Crystals of space group P4/mmm: Fermi velocity and volume per atom

Calculations with MS2 in GPAW gave the Fermi velocity and volume per atom listed here. The table holds 14 crystals of space group P4/mmm. The mean atomic mass is not a calculated result. It follows from the formula.

```
crystal  mean Fermi velocity (×10⁵ m/s)  volume per atom (Å³)  mean atomic mass (u)
TaPt                               6.38                 15.81                   188
VIr                                4.58                 13.54                   122
TaIr                               6.53                 15.55                   187
Al2Ru                              8.41                 16.68                    52
Al2Rh                              7.40                 16.75                    52
TiCo2Ir                            3.44                 12.17                    89
NiCu                               3.41                 10.75                    61
CuAu                               9.57                 14.27                   130
TaCo2Ir                            3.80                 12.69                   123
TaRh                               6.30                 15.45                   142
CrIr                               4.82                 12.73                   122
NbSF2                              4.89                 19.41                    41
Al2Ir                              8.39                 16.90                    82
PtRh                               4.04                 14.31                   149
```

As a rule, a larger volume per atom comes with a higher Fermi velocity. The rule is not strict. Compare NbSF2 with CuAu. NbSF2 has the larger volume per atom: 19.41 Å³ against 14.27 Å³. Its Fermi velocity is lower, though: 4.89 ×10⁵ m/s against 9.57 ×10⁵ m/s.